**Energy above the bulk and mean nearest-neighbour distance in a set of single layers**

The table below gives the energy above the bulk and mean nearest-neighbour distance of 19 single layers, calculated with PET-OMat-S+D3(BJ) in UPET 0.3.1.

<table>
<tr><th>crystal</th><th>energy above the bulk (J/m²)</th><th>mean nearest-neighbour distance (Å)</th></tr>
<tr><td>Hg2GeO4</td><td>0.919</td><td>1.839</td></tr>
<tr><td>TiZnSb2</td><td>0.605</td><td>2.645</td></tr>
<tr><td>TaIrTe4</td><td>0.578</td><td>2.706</td></tr>
<tr><td>Mo3SeS5</td><td>0.501</td><td>2.412</td></tr>
<tr><td>W2MoS6</td><td>0.499</td><td>2.406</td></tr>
<tr><td>MnS2</td><td>0.475</td><td>2.232</td></tr>
<tr><td>CrSiTe3</td><td>0.430</td><td>2.524</td></tr>
<tr><td>Hf2TiS6</td><td>0.422</td><td>2.478</td></tr>
<tr><td>GeP</td><td>0.396</td><td>2.351</td></tr>
<tr><td>Bi2Sb4Te6Se3</td><td>0.382</td><td>2.984</td></tr>
<tr><td>SiP2</td><td>0.372</td><td>2.251</td></tr>
<tr><td>GeSbTe3</td><td>0.355</td><td>2.671</td></tr>
<tr><td>ZnPS3</td><td>0.312</td><td>2.139</td></tr>
<tr><td>ZrNCl</td><td>0.287</td><td>2.337</td></tr>
<tr><td>Mg2ZnCl6</td><td>0.202</td><td>2.490</td></tr>
<tr><td>Zn3CdCl8</td><td>0.201</td><td>2.500</td></tr>
<tr><td>CdHgCl4</td><td>0.193</td><td>2.672</td></tr>
<tr><td>ScCl3</td><td>0.178</td><td>2.495</td></tr>
<tr><td>YCl3</td><td>0.151</td><td>2.645</td></tr>
</table>

Within this set, knowing the mean nearest-neighbour distance of a crystal says little about its energy above the bulk. Of the crystals listed, Hg2GeO4 has the highest energy above the bulk, at 0.919 J/m², and YCl3 the lowest energy above the bulk, at 0.151 J/m².